# Crystals of space group R3m: calculated formation energy and volume per atom

Listed are 19 crystals of space group R3m with their formation energy and volume per atom, as calculated by PBE in Quantum ESPRESSO 7.5.

| crystal | formation energy (eV/atom) | volume per atom (Å³) |
|---|---|---|
| KLaBr2Cl2 | -2.1520 | 33.856 |
| BaMgTeS | -1.4024 | 29.857 |
| Mg5Hg3Se4S4 | -0.8839 | 26.372 |
| NaCrSeS | -0.8788 | 19.591 |
| InCuSeS | -0.4092 | 23.415 |
| Sn4SeS7 | -0.3578 | 24.949 |
| Ga7SbAs2P4 | -0.3273 | 22.863 |
| NaBS2 | -0.3085 | 18.080 |
| AlGa2InSb4 | -0.1363 | 31.683 |
| AlTlAsP | -0.1335 | 25.936 |
| ZnSnAsP | -0.1296 | 24.794 |
| MgSnSb2 | -0.1015 | 35.682 |
| GaSb3As4 | 0.0308 | 34.821 |
| K2Ba3Sr2Ca | 0.1211 | 60.322 |
| InBP2 | 0.1367 | 18.552 |
| NbGe2B | 0.1521 | 15.583 |
| Sb2AsP | 0.1872 | 28.743 |
| Co2Cu2Ag | 0.2645 | 12.838 |
| Ge3Pb3C2 | 0.5798 | 22.203 |

Of the crystals listed, Ge3Pb3C2 has the highest formation energy, at 0.5798 eV/atom, and KLaBr2Cl2 the lowest, at -2.1520 eV/atom. Within this set, the volume per atom cannot be inferred from the formation energy, as no clear relation between them is seen.